In this table you will find 7 crystals of space group P3m1. I computed their c-axis lattice thermal conductivity at 300 K, Poisson's ratio and Young's modulus with PET-OMAD-S, running UPET.

<table>
<tr><th>crystal</th><th>c-axis lattice thermal conductivity at 300 K (W/(m K))</th><th>Poisson's ratio</th><th>Young's modulus (GPa)</th></tr>
<tr><td>Cd2HgTe3</td><td>1.2</td><td>0.3633</td><td>33</td></tr>
<tr><td>AlGaBiAs</td><td>1.8</td><td>0.3031</td><td>59</td></tr>
<tr><td>Mg2Zn2TeS3</td><td>3.2</td><td>0.3365</td><td>55</td></tr>
<tr><td>ZnCdTe2</td><td>3.3</td><td>0.3227</td><td>45</td></tr>
<tr><td>InAlSb2</td><td>8.9</td><td>0.2933</td><td>57</td></tr>
<tr><td>MgZn2O3</td><td>27.5</td><td>0.3594</td><td>113</td></tr>
<tr><td>MgZnO2</td><td>29.9</td><td>0.3569</td><td>110</td></tr>
</table>

If there is a connection between Poisson's ratio and Young's modulus in these crystals, the table does not show it clearly. I find the highest Poisson's ratio for Cd2HgTe3, at 0.3633, and the lowest for InAlSb2, at 0.2933.